Calculated formation energies for crystals that contain gallium

Values of formation energies for 9 crystals that contain gallium follow. They were calculated with PBEsol in GPAW 26.7.0. Unlike the other columns, the mean atomic mass is taken from the formula.

| crystal | mean atomic mass (u) | formation energy (eV/atom) |
|---|---|---|
| GaAuBi2 (P4/mmm) | 171.16 | 0.0624 |
| AlGa3Sb2As2 (Amm2) | 78.69 | -0.2033 |
| BaAl2Ga2 (Cmm2) | 66.15 | -0.3583 |
| BaGa4 (I4/mmm) | 83.24 | -0.4741 |
| GaSb (zinc blende) | 95.74 | -0.1363 |
| GaPt2Re (Heusler) | 161.52 | 0.1774 |
| Ga2TeS (Ima2) | 74.78 | -0.3309 |
| AlGaRu (Fdd2) | 65.92 | -0.5768 |
| Zr6AlGaCo (P-6) | 78.11 | -0.4043 |

Where the formation energy is higher, the mean atomic mass is mostly higher as well. Ga2TeS is an exception: its formation energy is higher than that of BaGa4 (-0.3309 eV/atom against -0.4741 eV/atom), yet its mean atomic mass is lower (74.78 u against 83.24 u). The mean formation energy is -0.3857 eV/atom among the 4 crystals that contain aluminium and -0.1403 eV/atom among the others.